I computed the density, volume per atom and formation energy of 13 crystals that contain niobium at the r2SCAN level with VASP 6.6.1, and the table below summarizes the values. Unlike the other columns, the mean atomic mass was not calculated but obtained from the formula.

```json
[
  {"crystal": "TaNb2W3 (C2/m)", "density (g/cm³)": 15.09, "mean atomic mass (u)": 153.0, "volume per atom (Å³)": 16.8, "formation energy (eV/atom)": -0.0672},
  {"crystal": "Ta3Nb3Ga4 (Amm2)", "density (g/cm³)": 11.02, "mean atomic mass (u)": 110.0, "volume per atom (Å³)": 16.6, "formation energy (eV/atom)": -0.3862},
  {"crystal": "TaNb2P3 (Fdd2)", "density (g/cm³)": 8.02, "mean atomic mass (u)": 76.6, "volume per atom (Å³)": 15.9, "formation energy (eV/atom)": -1.0762},
  {"crystal": "NbW3Si7Ge (Cm)", "density (g/cm³)": 9.10, "mean atomic mass (u)": 76.1, "volume per atom (Å³)": 13.9, "formation energy (eV/atom)": -0.2922},
  {"crystal": "TaNb2Al7Co2 (Cm)", "density (g/cm³)": 6.28, "mean atomic mass (u)": 56.1, "volume per atom (Å³)": 14.8, "formation energy (eV/atom)": -0.2336},
  {"crystal": "Nb6PbS16 (Amm2)", "density (g/cm³)": 4.01, "mean atomic mass (u)": 55.5, "volume per atom (Å³)": 23.0, "formation energy (eV/atom)": -0.7904},
  {"crystal": "K4NbVAg2S8 (F222)", "density (g/cm³)": 2.96, "mean atomic mass (u)": 48.3, "volume per atom (Å³)": 27.1, "formation energy (eV/atom)": -1.1581},
  {"crystal": "Nb3RuO8 (Immm)", "density (g/cm³)": 6.09, "mean atomic mass (u)": 42.3, "volume per atom (Å³)": 11.5, "formation energy (eV/atom)": -2.5203},
  {"crystal": "NbVC2 (Imma)", "density (g/cm³)": 6.85, "mean atomic mass (u)": 42.0, "volume per atom (Å³)": 10.2, "formation energy (eV/atom)": -0.5870},
  {"crystal": "ZrNb2GeO8 (I-42m)", "density (g/cm³)": 6.24, "mean atomic mass (u)": 39.8, "volume per atom (Å³)": 10.6, "formation energy (eV/atom)": -2.7385},
  {"crystal": "Nb2O5 (Pmmn)", "density (g/cm³)": 4.50, "mean atomic mass (u)": 38.0, "volume per atom (Å³)": 14.0, "formation energy (eV/atom)": -2.9413},
  {"crystal": "LiNbO3 (R-3)", "density (g/cm³)": 4.43, "mean atomic mass (u)": 29.6, "volume per atom (Å³)": 11.1, "formation energy (eV/atom)": -2.8263},
  {"crystal": "NbSi2GeO8 (Pm)", "density (g/cm³)": 5.32, "mean atomic mass (u)": 29.1, "volume per atom (Å³)": 9.1, "formation energy (eV/atom)": -2.5820}
]
```

In general, the mean atomic mass is higher where the volume per atom is larger, though not in every case. The tendency does not hold for K4NbVAg2S8 and TaNb2P3. The volume per atom of K4NbVAg2S8 is larger (27.1 Å³, against 15.9 Å³ for TaNb2P3). Its mean atomic mass is lower (48.3 u, against 76.6 u).

I also find the tendency broken for Nb6PbS16 and Ta3Nb3Ga4. Here Nb6PbS16 has a volume per atom of 23.0 Å³ and Ta3Nb3Ga4 one of 16.6 Å³, so the volume per atom of Nb6PbS16 is larger, but the mean atomic mass of Nb6PbS16 is lower, at 55.5 u against 110.0 u. The smallest volume per atom in this set is that of NbSi2GeO8 (9.1 Å³), and the largest is that of K4NbVAg2S8 (27.1 Å³).